Crystals of the Cu3Au type: density of states near the Fermi level and Fermi velocity

For 7 crystals of the Cu3Au type I ran WC calculations in Elk 10.4.9. The table shows the resulting density of states near the Fermi level and Fermi velocity. I took the crystal structures from an earlier relaxation with r2SCAN and did not relax them again. The average atomic mass is fixed by the formula, so it doesn't depend on the calculations.

```
crystal  DOS within 0.2 eV of the Fermi level (states/eV per atom)  mean atomic mass (u)  mean Fermi velocity (×10⁵ m/s)
MgAg3                                                          0.3                    87                            12.0
Pt3Ge                                                          0.4                   164                             3.2
Pt3Sn                                                          0.3                   176                             3.0
Ti3Au                                                          1.6                    85                             1.8
Ti3Ag                                                          1.9                    63                             1.6
Ti3Cu                                                          1.7                    52                             1.6
Ni3Ge                                                          0.6                    62                             1.4
```

Of all the entries, MgAg3 comes out with the highest Fermi velocity (12.0 ×10⁵ m/s), while the lowest Fermi velocity belongs to Ni3Ge (1.4 ×10⁵ m/s). In general, the mean atomic mass and the Fermi velocity go up together here. Where the mean atomic mass is higher, the Fermi velocity tends to be higher too. One case that doesn't fit is Pt3Sn compared with MgAg3. The mean atomic mass of Pt3Sn is 176 u and that of MgAg3 is 87 u, but the Fermi velocity of Pt3Sn (3.0 ×10⁵ m/s) is lower than the 12.0 ×10⁵ m/s of MgAg3.